## Exercise: comparing maximum shift of a host atom, outward shift of the neighbours and defect formation energy across hydrogen vacancies

In this exercise we look at 12 hydrogen vacancies. For each one, the maximum shift of a host atom, outward shift of the neighbours and defect formation energy were calculated with SevenNet-l3i5, using SevenNet.

| crystal | crystal structure | defect | max. shift of a host atom (Å) | mean outward shift of neighbours (Å) | defect formation energy (eV) |
|---|---|---|---|---|---|
| Cu4HN | P-42m | H vacancy, +1.2% biaxial strain in the (001) plane, cell of 23 atoms | 0.12 | -0.12 | -0.26 |
| TiH2 | fluorite | H vacancy, cell of 47 atoms | 0.03 | -0.03 | -0.03 |
| Sr2H3I | P-3m1 | H vacancy (12-fold site), cell of 23 atoms | 0.16 | -0.04 | 0.34 |
| ThCu2H2 | P6/mmm | H vacancy, cell of 29 atoms | 0.03 | -0.01 | 0.43 |
| CuAsH2O4 | Pna2_1 | H vacancy (site 2 of 2), cell of 31 atoms | 0.40 | 0.08 | 0.50 |
| SrHBr | P4/nmm | H vacancy, cell of 23 atoms | 0.15 | 0.14 | 0.63 |
| CaH2 | Pnma | H vacancy (11-fold site), cell of 47 atoms | 0.13 | 0.00 | 0.72 |
| ZrTiH2 | Pmmm | H vacancy, cell of 31 atoms | 0.10 | -0.05 | 1.10 |
| NaBH4 | P4_2/nmc | H vacancy, cell of 23 atoms | 0.24 | 0.08 | 1.45 |
| CsLiH4SO5 | Cm | H vacancy (site 2 of 3), cell of 23 atoms | 1.19 | 0.42 | 2.18 |
| LaYH6O6 | P-6 | H vacancy (site 2 of 2), cell of 27 atoms | 0.19 | 0.18 | 2.52 |
| AlHO2 | Pmn2_1 | H vacancy, cell of 31 atoms | 0.09 | 0.07 | 2.59 |

There is a clear tendency here: where the defect formation energy is higher, the outward shift of the neighbours is usually larger too. An exception appears with the H vacancy in ZrTiH2 and the H vacancy in ThCu2H2. Although the H vacancy in ZrTiH2 has the higher defect formation energy (1.10 eV against 0.43 eV), its outward shift of the neighbours of -0.05 Å is smaller than the -0.01 Å of the H vacancy in ThCu2H2. These are neutral defects, and the energies count atoms as exchanged with the pure elements.